The table lists the maximum zone-centre phonon frequency without LO shift and minimum optical phonon frequency of 8 crystals of space group P2_1/c that contain oxygen, calculated with PET-MAD-S 1.6 in UPET 0.3.1.

```
crystal,"max. phonon at Γ, no LO shift (cm⁻¹)",min. optical phonon at Γ (cm⁻¹)
LiBiO3,708.1,59.29
HfTiO4,796.1,-150.20
WMoO4,739.0,-391.17
ScAl2InO6,807.5,-99.34
LiNbO3,870.5,65.15
HfO2,769.6,102.35
LiTaO3,901.0,58.00
HfWO4,703.6,-73.74
```

Among the listed crystals, maximum zone-centre phonon frequency without LO shift is highest for LiTaO3 (901.0 cm⁻¹) and lowest for HfWO4 (703.6 cm⁻¹). No correlation between maximum zone-centre phonon frequency without LO shift and minimum optical phonon frequency can be identified from these values. Crystals that contain lithium (3 in total) show a mean maximum zone-centre phonon frequency without LO shift of 826.5 cm⁻¹, compared with 763.2 cm⁻¹ for the others. Phonon frequencies with a negative sign correspond to imaginary modes and mark the structure as unstable in its present form.